The mean nearest-neighbour distance and band gap of crystals that contain gallium

Using Quantum ESPRESSO 7.5 at the PBEsol level, the mean nearest-neighbour distance and band gap were worked out for 15 crystals that contain gallium, as the table shows. Unlike the other columns, the mean atomic mass required no calculation beyond the formula.

| crystal | mean nearest-neighbour distance (Å) | band gap (eV) | mean atomic mass (u) |
|---|---|---|---|
| GaIn2SbAs2 (Imm2) | 2.548 | 0.00 | 95.2 |
| Ga3In5Sb5P3 (Pm) | 2.561 | 0.00 | 92.8 |
| Ga3SbAsP (Imm2) | 2.456 | 0.25 | 72.8 |
| Ba2YGaS5 (Cmc2_1) | 2.581 | 1.56 | 66.0 |
| CaGa4 (Fmmm) | 2.661 | 0.00 | 63.8 |
| CaGa2 (P6/mmm) | 2.727 | 0.00 | 59.8 |
| MgGa6Fe6 (P6/mmm) | 2.499 | 0.00 | 59.8 |
| Ga3InP4 (I-42m) | 2.376 | 1.33 | 56.0 |
| Al3Ga2InAs3P3 (Cm) | 2.398 | 1.24 | 54.4 |
| Y2AlGaN4 (Cmmm) | 2.097 | 0.60 | 41.3 |
| Zn2Al2GaInO8 (C2/m) | 1.955 | 2.47 | 35.5 |
| Ga3BN4 (P-43m) | 1.746 | 2.52 | 34.5 |
| Al3GaP4 (P-43m) | 2.364 | 1.49 | 34.3 |
| YAl2GaN4 (I4/mmm) | 2.033 | 1.68 | 33.6 |
| GaHO2 (R-3m) | 1.981 | 1.13 | 25.7 |

Broadly, the crystals with the larger mean nearest-neighbour distances were also those with the higher mean atomic masses. The tendency did not hold for CaGa2 and GaIn2SbAs2. Although CaGa2 had the larger mean nearest-neighbour distance, 2.727 Å against 2.548 Å, its mean atomic mass was lower (59.8 u against 95.2 u).